We calculated the minimum optical phonon frequency and volume per atom of 11 crystals of space group R3m that contain sulfur with SevenNet-0+D3(BJ). The runs were done in SevenNet 0.13.0. The table shows the results.

| crystal | min. optical phonon at Γ (cm⁻¹) | volume per atom (Å³) |
|---|---|---|
| Bi2Sb2Te3S3 | 13 | 28.357 |
| Bi3SbS6 | 16 | 24.989 |
| Ga4TeSeS2 | 18 | 24.035 |
| Mg2Zn5Te6S | 19 | 28.231 |
| Zn5Te2Se2S | 30 | 24.110 |
| InSbTe2S | 34 | 27.821 |
| SbAsTe2S | 36 | 26.772 |
| Ga2SeS | 45 | 22.926 |
| Al2SeS | 49 | 22.745 |
| MnCdS2 | 54 | 23.082 |
| MoTeS | 109 | 20.476 |

The minimum optical phonon frequency and the volume per atom tend to move in opposite directions. A higher minimum optical phonon frequency mostly goes with a smaller volume per atom. One exception is InSbTe2S. It has a higher minimum optical phonon frequency than Ga4TeSeS2 (34 cm⁻¹ against 18 cm⁻¹), but a larger volume per atom (27.821 Å³ against 24.035 Å³).